**Crystals of space group Pm-3m that contain sulfur, calculated band gap and volume per atom**

Values of band gap and volume per atom are given for 11 crystals of space group Pm-3m that contain sulfur. All were obtained from PBE calculations performed with VASP 6.6.1. PBE usually gives volumes slightly larger than measured ones, and densities correspondingly slightly too low.

```
crystal  band gap (eV)  volume per atom (Å³)
Mg4SO3           3.601                11.957
Li8S3O           3.034                13.518
Ca4SO3           2.874                16.777
MgZn3S4          0.000                16.952
S                0.000                17.135
Sr4SO3           2.678                20.682
Y4PS3            0.000                21.501
Lu4Se3S          0.000                21.615
La4Se3S          0.000                27.689
Na3SI            2.490                30.102
SrCa3S           0.000                37.489
```

The largest and smallest values of the volume per atom are those of SrCa3S (37.489 Å³) and Mg4SO3 (11.957 Å³). Crystals with a larger band gap generally have a smaller volume per atom. Although Na3SI has a larger band gap than MgZn3S4 (2.490 eV and 0.000 eV), its volume per atom of 30.102 Å³ is larger than the 16.952 Å³ of MgZn3S4. The mean volume per atom is 15.733 Å³ for the 4 crystals that contain oxygen and 24.640 Å³ for the rest.